## Computed ionisation energy, minimum direct gap and electron affinity of films with (110) faces

The table lists 10 films with (110) faces with their ionisation energy, minimum direct gap and electron affinity. We calculated these values with PBEsol, using VASP. The crystal structures were relaxed beforehand with PBE.

| crystal | crystal structure | film | ionisation energy (eV) | minimum direct gap (eV) | electron affinity (eV) |
|---|---|---|---|---|---|
| C(110) | diamond | 8.8 Å, H-capped | 3.116 | 2.2 | 1.0 |
| TiC(110) | zinc blende | 6.7 Å | 3.813 | 0.5 | 3.5 |
| Li3Sb(110) | Fm-3m | 13.9 Å | 3.916 | 1.1 | 2.9 |
| Ga2BiSb(110) | I-42d | 8.9 Å | 4.321 | 0.4 | 4.1 |
| Ge(110) | diamond | 10.2 Å, H-capped | 4.369 | 0.8 | 3.8 |
| Si(110) | diamond | 11.6 Å, H-capped | 4.657 | 0.9 | 3.8 |
| GeSn(110) | zinc blende | 4.4 Å, H-capped | 4.923 | 1.7 | 3.5 |
| HgTe(110) | zinc blende | 11.7 Å | 4.952 | 0.3 | 4.6 |
| AlP(110) | zinc blende | 11.7 Å | 5.718 | 1.6 | 4.5 |
| AgGaS2(110) | I-42d | 4.1 Å | 6.362 | 2.6 | 3.9 |

We observe a positive trend between the electron affinity and the ionisation energy. Exceptions may occur. An exception appears for Ga2BiSb(110) and GeSn(110). Their electron affinities are 4.1 eV and 3.5 eV, so the electron affinity of Ga2BiSb(110) is larger. Their ionisation energies are 4.321 eV and 4.923 eV, so the ionisation energy of Ga2BiSb(110) is lower. HgTe(110) has the largest electron affinity in the table, at 4.6 eV. C(110) has the smallest, at 1.0 eV.